### Density, c/a ratio, band gap and shortest interatomic distance for a set of crystals with the wurtzite structure

We calculate the density, c/a ratio, band gap and shortest interatomic distance of 7 crystals with the wurtzite structure. We use PBE and run the calculations in the unnamed plane-wave code. The table below shows the results.

```
crystal  density (g/cm³)   c/a  band gap (eV)  shortest distance (Å)
AlN                  3.2  1.60            4.0                   1.90
MgTe                 3.7  1.63            2.4                   2.82
GaN                  5.9  1.63            1.7                   1.97
AlAs                 3.6  1.64            1.7                   2.48
AgI                  5.3  1.64            1.4                   2.87
CdSe                 5.3  1.63            0.5                   2.68
InN                  6.7  1.62            0.0                   2.18
```

The density and the band gap tend to move in opposite directions. A higher density usually goes with a smaller band gap. An exception is GaN against AgI. Its density is higher (5.9 g/cm³ against 5.3 g/cm³), yet its band gap is larger (1.7 eV against 1.4 eV). The band gap ranges from 0.0 eV for InN to 4.0 eV for AlN.

With PBE, we usually get slightly larger volumes than measured. That makes the densities slightly too low.